Calculations with revPBE in GPAW gave the lattice parameter a and bulk modulus of 6 crystals with the rock-salt structure shown in the table.

| crystal | a (Å) | bulk modulus (GPa) |
|---|---|---|
| ZnO | 4.3590 | 157 |
| ScSb | 5.9221 | 63 |
| PbS | 6.0517 | 49 |
| ScBi | 6.0713 | 56 |
| PbSe | 6.2638 | 43 |
| PbTe | 6.6148 | 35 |

Crystals with a higher bulk modulus tend to have a smaller lattice parameter a. ScBi departs from the tendency relative to PbS: bulk modulus 56 GPa against 49 GPa, lattice parameter a 6.0713 Å against 6.0517 Å. Its lattice parameter a is thus larger although its bulk modulus is higher.

The highest bulk modulus in the table is that of ZnO (157 GPa), the lowest that of PbTe (35 GPa). In the series PbS 49 GPa, PbSe 43 GPa, PbTe 35 GPa, one element is replaced by the next heavier member of its group, and bulk modulus falls at each step. The 3 crystals that contain lead have a mean bulk modulus of 42 GPa. For the others, the mean is 92 GPa.